We computed the formation energy and density of 15 crystals of space group F-43m that contain sulfur with PBEsol in VASP. The values are listed below.

| crystal | formation energy (eV/atom) | density (g/cm³) |
|---|---|---|
| ScBSF4 | -2.2971 | 3.4 |
| InBSF4 | -1.8626 | 4.5 |
| AlBSF4 | -1.7510 | 3.0 |
| Ti4FeS8 | -1.2366 | 3.6 |
| V4GaS8 | -0.9936 | 4.0 |
| AlMo4S8 | -0.9288 | 4.9 |
| InMo4S8 | -0.8175 | 5.3 |
| Cr4FeCuS8 | -0.6628 | 4.3 |
| MnCr4FeS8 | -0.6022 | 4.0 |
| In5CuS8 | -0.5723 | 4.9 |
| In5AuS8 | -0.5236 | 5.4 |
| FeCuRh4S8 | -0.5218 | 5.7 |
| Fe3S4 | -0.4960 | 5.0 |
| FeNi4CuS8 | -0.4337 | 5.0 |
| Cd8Te6SeS | -0.4131 | 5.7 |

Of all entries, Cd8Te6SeS shows the highest formation energy, at -0.4131 eV/atom, while ScBSF4 shows the lowest formation energy, at -2.2971 eV/atom. Looking down the table, one sees that the formation energy mostly follows the density: crystals with a higher density usually have a higher formation energy. The trend does not hold for AlMo4S8 and MnCr4FeS8. Although AlMo4S8 has the higher density of the two (4.9 g/cm³ against 4.0 g/cm³), its formation energy is lower than that of MnCr4FeS8 (-0.9288 eV/atom against -0.6022 eV/atom). Averaged over the 3 crystals that contain fluorine, the formation energy is -1.9702 eV/atom. For the others, the mean is -0.6835 eV/atom.